# Crystals that contain germanium: computed volume per atom, shear modulus and bulk modulus

The table below lists the volume per atom, shear modulus and bulk modulus of 16 crystals that contain germanium, calculated with PET-MAD-S 1.6 in UPET. Unlike the other columns, the mean atomic mass is taken from the formula rather than from the calculations.

| crystal | structure | volume per atom (Å³) | shear modulus (GPa) | bulk modulus (GPa) | mean atomic mass (u) |
|---|---|---|---|---|---|
| MgGeO3 | R-3 | 9.7 | 106.01 | 181.2 | 28.99 |
| HfGe2SnO8 | Cmm2 | 10.8 | 119.39 | 223.5 | 47.54 |
| Si6GeSnC8 | Cm | 11.2 | 157.52 | 194.4 | 28.50 |
| Si4GeSnN8 | Pm | 11.7 | 77.17 | 210.2 | 29.70 |
| Hf3Ge3N8 | C2 | 12.4 | 57.61 | 149.4 | 61.82 |
| ZrWGe4O8 | P2/m | 14.4 | 37.24 | 55.9 | 49.54 |
| HfSi3Ge2C2 | Cm | 14.8 | 72.36 | 124.7 | 54.00 |
| HfSi3Ge2C2 | Pmm2 | 16.0 | 38.52 | 117.2 | 54.00 |
| LaGaPt2Ge | Pmm2 | 19.5 | 21.12 | 111.1 | 134.28 |
| GeSn3C2 | Cmc2_1 | 19.5 | 52.41 | 93.2 | 75.46 |
| GeS | rock salt | 19.9 | 36.33 | 56.5 | 52.34 |
| Si9Ge | Cm | 20.4 | 54.36 | 85.6 | 32.54 |
| SiGe | P-3m1 | 21.4 | 49.93 | 76.9 | 50.36 |
| ZnCu2GeTeSe3 | P1 | 23.1 | 25.89 | 58.9 | 78.70 |
| Ge11Pb | P3m1 | 24.5 | 31.94 | 55.3 | 83.84 |
| Si4GeSn3 | R3m | 25.6 | 31.01 | 60.3 | 67.64 |

Where a crystal has a higher bulk modulus than another, its shear modulus is in most cases higher as well. A counterexample is given by LaGaPt2Ge and ZrWGe4O8. Although LaGaPt2Ge has the higher bulk modulus (111.1 GPa against 55.9 GPa), a lower shear modulus is obtained for it (21.12 GPa against 37.24 GPa).

The highest shear modulus in the table is found for Si6GeSnC8 (157.52 GPa), and the lowest shear modulus for LaGaPt2Ge (21.12 GPa). The 5 crystals that contain tin have a mean shear modulus of 87.50 GPa. For the remaining crystals it is 48.30 GPa.